Below you find the density of states near the Fermi level and volume per atom of 15 crystals that contain sulfur. None of these values were measured. They were calculated with PBE in GPAW 26.7.0. One column is different from the others. The mean atomic mass comes from the formula, not from the calculations.

```
crystal,DOS within 0.2 eV of the Fermi level (states/eV per atom),volume per atom (Å³),mean atomic mass (u)
LiVS2 (P-3m1),0.944,15.9,31
V3GeS4O (P-6m2),0.592,17.4,41
NaMoS3 (cubic perovskite),0.564,21.3,43
ZrGeS3O (Amm2),0.245,18.9,46
YFeS3 (cubic perovskite),0.823,18.6,48
Sr2TiMoS6 (I4/m),0.449,21.3,51
Ga2AgS4 (I4/mmm),0.602,22.5,54
ZrS (P4/nmm),0.625,17.9,62
Fe2TeS (P-6m2),1.056,16.7,68
ZrVPb2S6 (P-3m1),0.315,24.6,75
Ni2Pd2Te2SeS (P3m1),0.585,18.3,87
ZnPbSeS (P4/mmm),0.220,23.6,96
SnSb2Te2S2 (I-4m2),0.364,28.8,97
TaS (WC type),0.631,15.5,107
CdPbSeS (P4/mmm),0.148,25.5,108
```

A pattern appears when we sort by volume per atom. As the volume per atom becomes larger, the density of states near the Fermi level mostly becomes lower. Some crystals may break the pattern. Here is one exception. The volume per atom of YFeS3 is 18.6 Å³, and that of V3GeS4O is 17.4 Å³. So YFeS3 has the larger volume per atom. But the density of states near the Fermi level of YFeS3 is higher: 0.823 states/eV per atom, compared with 0.592 states/eV per atom for V3GeS4O. Here is one more case that does not follow the tendency. It concerns Ga2AgS4 and ZrGeS3O. Ga2AgS4 has a larger volume per atom than ZrGeS3O (22.5 Å³ and 18.9 Å³). But Ga2AgS4 has a higher density of states near the Fermi level (0.602 states/eV per atom and 0.245 states/eV per atom). Look at ZrGeS3O and YFeS3. They nearly share the same volume per atom: 18.9 Å³ against 18.6 Å³. But the density of states near the Fermi level of ZrGeS3O is 0.245 states/eV per atom, while that of YFeS3 is 0.823 states/eV per atom. Some crystals contain lead. There are 3 of them. On average, their density of states near the Fermi level is 0.228 states/eV per atom. For the others, the average is 0.623 states/eV per atom.

Keep one limit in mind. These calculations do not show whether all of these crystals can be made. Some are known only on paper.